For 12 sheets that contain chlorine, the band gap, ionisation energy and electron affinity were calculated with PBE+D3(BJ) in VASP 6.6.1. The results are given below.

```
crystal,form,band gap (eV),ionisation energy (eV),electron affinity (eV)
NbS2Cl2,2 layers,1.496,5.51,4.018
ZnCdCl4,single layer,4.099,7.84,3.737
Zr2TiSnN4Cl4,2 layers,1.340,6.60,5.259
Re3S4Cl,2 layers,1.361,6.66,5.302
CuCl,single layer,2.572,5.80,3.223
BiClO,3 layers,2.669,7.48,4.809
ZrCl2,2 layers,0.877,3.95,3.076
LiBiBr2Cl2,3 layers,2.658,6.77,4.111
ZnCd3Cl8,2 layers,3.787,7.88,4.098
BeCl2,3 layers,5.864,7.57,1.708
CuTe2Cl,single layer,0.858,5.00,4.143
Bi2PICl2,2 layers,1.077,5.06,3.980
```

In general, a larger band gap goes with a higher ionisation energy in this table. The tendency does not hold for NbS2Cl2 and Zr2TiSnN4Cl4. Although NbS2Cl2 has a larger band gap (1.496 eV against 1.340 eV), its ionisation energy is lower (5.51 eV against 6.60 eV). The largest and smallest values of band gap are found for BeCl2 (5.864 eV) and CuTe2Cl (0.858 eV) respectively.